We ran LDA+SOC calculations in Elk on 7 crystals of two elements, and what you see in the table are the resulting minimum direct gaps. The structures weren't relaxed again. They had been relaxed with PBEsol before. Unlike the other values, the mean atomic mass doesn't come from a calculation. The formula fixes it.

```
crystal              minimum direct gap (eV)  mean atomic mass (u)
Be2C (antifluorite)                    4.042                 10.01
KH (rock salt)                         3.058                 20.05
RbH (rock salt)                        2.492                 43.24
CsH (rock salt)                        1.856                 66.96
Mg2C (antifluorite)                    1.570                 20.21
InP (zinc blende)                      0.399                 72.90
CdTe (zinc blende)                     0.214                120.00
```

The minimum direct gap spans from 0.214 eV for CdTe up to 4.042 eV for Be2C. There's a tendency here in the other direction. Where the minimum direct gap is larger, the mean atomic mass is usually lower. Against the trend, RbH has a larger minimum direct gap than Mg2C, 2.492 eV against 1.570 eV, and a mean atomic mass that is higher, 43.24 u against 20.21 u. Look at KH 3.058 eV, RbH 2.492 eV, CsH 1.856 eV. Going down the group, the minimum direct gap falls every time.